### Crystals of space group P2_1/m compared by maximum zone-centre phonon frequency without LO shift and Young's modulus

Here we compare 9 crystals of space group P2_1/m by their maximum zone-centre phonon frequency without LO shift and Young's modulus. All values come from calculations with SevenNet-0 in SevenNet.

```
crystal     max. phonon at Γ, no LO shift (cm⁻¹)  Young's modulus (GPa)
Pd4Si3Ge                                   329.2                  73.92
Al2NiPd                                    319.6                 110.26
TaWMo2N2                                   591.7                 199.52
TiNbSi4                                    348.7                 119.70
CoNi2PtSi4                                 391.6                 127.88
Pt2SiGe                                    342.5                  35.97
NiCu2Sn                                    217.2                  57.87
EuZnAlP2                                   318.4                  69.50
NiPdSiGe                                   321.5                  73.19
```

Crystals with a higher Young's modulus mostly have a higher maximum zone-centre phonon frequency without LO shift as well. Compare Al2NiPd with Pt2SiGe: the Young's modulus is 110.26 GPa for Al2NiPd and 35.97 GPa for Pt2SiGe, while the maximum zone-centre phonon frequency without LO shift is 319.6 cm⁻¹ and 342.5 cm⁻¹. So the crystal with the higher Young's modulus here has the lower maximum zone-centre phonon frequency without LO shift.

On average, the Young's modulus is 61.03 GPa for the 3 crystals that contain germanium and 114.12 GPa for the rest. The lowest Young's modulus belongs to Pt2SiGe (35.97 GPa), the highest Young's modulus to TaWMo2N2 (199.52 GPa).